Listed below are the distance to the site's neighbours and change in volume per atom of 10 point defects in crystals that contain carbon. All values were calculated with PET-MAD-S 1.6+D3(BJ) using UPET 0.3.1.

\begin{tabular}{lrrrr}
\hline
crystal & crystal structure & defect & mean distance to neighbours (Å) & change in volume (\%) \\
\hline
Si3GeC2 & C2 & 25\% As & 2.31 & -0.4 \\
ScAl3C3 & P6\_3/mmc & Sn-doped, cell of 56 atoms & 2.16 & 1.2 \\
C & diamond & Si-doped, cell of 54 atoms & 1.72 & 3.2 \\
Al4C3 & R-3m & Cd-doped, cell of 28 atoms & 2.30 & 2.7 \\
Ti2Si3C5 & R3m & 16.7\% In & 2.18 & 1.5 \\
SiC & R3m & 14.3\% Ga & 1.99 & 2.9 \\
GeSn4C3 & P-43m & B-doped, cell of 32 atoms & 2.21 & -2.8 \\
Si3SnC4 & P3m1 & 8.33\% In, −1.5\% biaxial strain in the (0001) plane & 2.11 & 1.1 \\
Si5Ge3C2 & C2 & Sn-doped, cell of 30 atoms & 2.20 & 1.7 \\
SrB2C2 & I4/mcm & Ga-doped, cell of 40 atoms & 1.83 & 3.2 \\
\hline
\end{tabular}

A tendency is seen for the change in volume per atom to be smaller in crystals whose distance to the site's neighbours is larger. This does not hold for Cd-doped Al4C3 and Si3SnC4 with 8.33% In. The distance to the site's neighbours of Cd-doped Al4C3 is larger, 2.30 Å against 2.11 Å, while its change in volume per atom is larger, 2.7 % against 1.1 %. B-doped GeSn4C3 and Sn-doped Si5Ge3C2 have nearly the same distance to the site's neighbours (2.21 Å and 2.20 Å), but their change in volume per atom differs clearly (-2.8 % and 1.7 %). The 3 crystals that contain germanium have a mean change in volume per atom of -0.5 %, the others one of 2.3 %.